## Computed mean nearest-neighbour distance and surface energy for films with (0001) faces

The following table contains the mean nearest-neighbour distance and surface energy of 15 films with (0001) faces. These values were obtained by calculation with MACE-MPA-0+D3(BJ), run in MACE.

| crystal | crystal structure | film | mean nearest-neighbour distance (Å) | surface energy (J/m²) |
|---|---|---|---|---|
| SiO2(0001) | P3_221 | 12.7 Å | 1.60 | 2.38 |
| Al2O3(0001) | R-3c | 8.7 Å | 1.79 | 2.04 |
| Ge3N4(0001) | P6_3/m | 4.7 Å | 1.80 | 2.01 |
| GeO2(0001) | P3_221 | 5.7 Å | 1.71 | 1.73 |
| ScInO3(0001) | R-3 | 19.2 Å | 2.08 | 1.69 |
| GaInO3(0001) | R-3 | 14.1 Å | 2.00 | 1.55 |
| Sn3N4(0001) | P6_3/m | 8.6 Å | 2.03 | 1.52 |
| In2O3(0001) | R-3c | 12.1 Å | 2.10 | 1.47 |
| AlGaO3(0001) | R-3 | 17.9 Å | 1.87 | 1.43 |
| NaMo3Se3(0001) | P6_3/m | 6.7 Å | 2.64 | 1.23 |
| Gd2O3(0001) | P-3m1 | 17.5 Å | 2.31 | 1.15 |
| Y2O3(0001) | P-3m1 | 5.8 Å | 2.29 | 1.04 |
| Mg2Pt3O8(0001) | R-3m | 14.5 Å | 2.03 | 1.00 |
| La2O3(0001) | P-3m1 | 18.1 Å | 2.42 | 0.98 |
| LiNbO3(0001) | R-3 | 4.7 Å | 1.92 | 0.68 |

A smaller mean nearest-neighbour distance was usually found in the crystals whose surface energy was higher. One exception was In2O3(0001), whose surface energy of 1.47 J/m² was higher than the 0.68 J/m² of LiNbO3(0001), while its mean nearest-neighbour distance, 2.10 Å, was larger than that of LiNbO3(0001), 1.92 Å. In the comparison of ScInO3(0001) with AlGaO3(0001), the tendency did not hold either. ScInO3(0001) reached the higher surface energy of the two (1.69 J/m² versus 1.43 J/m²), yet its mean nearest-neighbour distance (2.08 Å) was larger than that of AlGaO3(0001) (1.87 Å). Of the crystals in the table, NaMo3Se3(0001) had the largest mean nearest-neighbour distance, at 2.64 Å, and SiO2(0001) the smallest, at 1.60 Å.